## Crystals of space group R-3m, calculated elastic constant C44, Poisson's ratio, bulk modulus and elastic constant C13

Below are elastic constant C44, Poisson's ratio, bulk modulus and elastic constant C13 of 13 crystals of space group R-3m, all computed with PET-OMAD-S in UPET.

| crystal | C44 (GPa) | Poisson's ratio | bulk modulus (GPa) | C13 (GPa) |
|---|---|---|---|---|
| K4HgP2 | 5.15 | 0.3029 | 17.50 | 8.9 |
| CsBiTe2 | 17.48 | 0.2807 | 22.85 | 18.8 |
| Ca2SbI | 14.24 | 0.2550 | 26.69 | 15.0 |
| GaInSe2 | 22.60 | 0.3207 | 51.07 | 38.5 |
| BaSiF6 | 18.21 | 0.2985 | 56.71 | 29.0 |
| MgAg | 24.40 | 0.3353 | 62.66 | 28.4 |
| CdPbS2 | 30.75 | 0.3316 | 67.88 | 52.8 |
| Al3Ag | 41.37 | 0.3210 | 88.33 | 72.7 |
| GaAuO2 | 34.36 | 0.3362 | 166.67 | 108.4 |
| NaLaO2 | 53.44 | 0.3295 | 185.49 | 128.2 |
| AlB12C2 | 137.87 | 0.1502 | 192.92 | 6.4 |
| Zr5CN4 | 171.57 | 0.2505 | 232.46 | 160.1 |
| Zr2Nb3N5 | 189.03 | 0.2928 | 262.96 | 220.6 |

As elastic constant C44 rises, bulk modulus mostly rises too. Against this tendency, the elastic constant C44 of CsBiTe2 exceeds that of Ca2SbI (17.48 GPa against 14.24 GPa), while its bulk modulus is lower: 22.85 GPa against 26.69 GPa.